### Crystals of four elements: formation energy, shear modulus and longitudinal speed of sound

Below are the formation energy, shear modulus and longitudinal speed of sound of 15 crystals of four elements, each calculated with PBE using VASP.

| crystal | structure | formation energy (eV/atom) | shear modulus (GPa) | longitudinal speed of sound (km/s) |
|---|---|---|---|---|
| Sc2AlGaN4 | P-1 | -1.1728 | 131.8 | 8.831 |
| YScAlN3 | P3m1 | -1.4613 | 110.6 | 8.315 |
| Li2TaNbO6 | R-3 | -2.6530 | 98.5 | 6.840 |
| Zr2SnPbO6 | P4/mmm | -2.4018 | 74.3 | 6.103 |
| LuY2Ni3Sb3 | P3m1 | -0.9032 | 57.6 | 4.663 |
| MgZnRh4O8 | F-43m | -1.1222 | 56.0 | 6.154 |
| AlIn2BO6 | R32 | -1.9924 | 51.9 | 6.319 |
| In2SiGeO7 | Cm | -1.9315 | 50.6 | 6.181 |
| TaSn2BiO6 | R-3 | -1.7135 | 35.8 | 3.918 |
| AlGaIn2As4 | P-42m | -0.3094 | 30.2 | 4.310 |
| VCu3Se3S | R3m | -0.5262 | 21.6 | 3.674 |
| ZnAlInSe4 | I-4 | -0.7140 | 19.8 | 3.583 |
| KScPBr | R3m | -1.2910 | 17.6 | 4.380 |
| NaLi4Ag3S4 | P-43m | -0.7914 | 16.9 | 4.266 |
| MgZn2CdTe4 | P3m1 | -0.5440 | 15.7 | 3.434 |

The longitudinal speed of sound and the shear modulus tend to rise together in this table. I note an exception in AlIn2BO6 and Zr2SnPbO6. The longitudinal speed of sound is 6.319 km/s for AlIn2BO6 and 6.103 km/s for Zr2SnPbO6, and the shear modulus is 51.9 GPa and 74.3 GPa, so the shear modulus of AlIn2BO6 is lower.